Table of volume per atom, minimum direct gap and density for crystals that contain selenium

The table below lists the volume per atom, minimum direct gap and density I have calculated so far for 13 crystals that contain selenium, using LDA in CP2K 2026.2. I list the mean atomic mass for reference. It comes from the chemical formula, not from the calculations.

```
crystal     structure  mean atomic mass (u)  volume per atom (Å³)  minimum direct gap (eV)  density (g/cm³)
Ga4Se3S            Cm                    68                 22.92                      0.9             4.96
FeSe2            Pnnm                    71                 15.71                      0.9             7.53
ZnSe      zinc blende                    72                 21.82                      1.2             5.49
In3Se2S            Cm                    89                 27.17                      0.3             5.44
Rb4TiSe4        P-43m                    78                 33.40                      2.2             3.90
ZrTiSe4        P2_1/m                    76                 20.73                      0.2             6.07
SnPbTeSe          R3m                   133                 28.75                      0.2             7.69
ZrSe2          Pca2_1                    83                 22.03                      0.7             6.26
ZnCd2Se3         Imm2                    88                 25.47                      0.5             5.73
SiSe2       CdI2 type                    62                 20.79                      1.1             4.95
SnPbSeC          P3m1                   104                 24.22                      0.5             7.14
ZnCd3Se4         P3m1                    90                 26.06                      0.5             5.72
Mg3SeS2         I-4m2                    36                 23.54                      2.7             2.54
```

Broadly, a crystal with a higher mean atomic mass has a smaller minimum direct gap in these results. I note an exception in Rb4TiSe4 compared with Ga4Se3S: its mean atomic mass is higher (78 u versus 68 u), while its minimum direct gap is larger (2.2 eV versus 0.9 eV).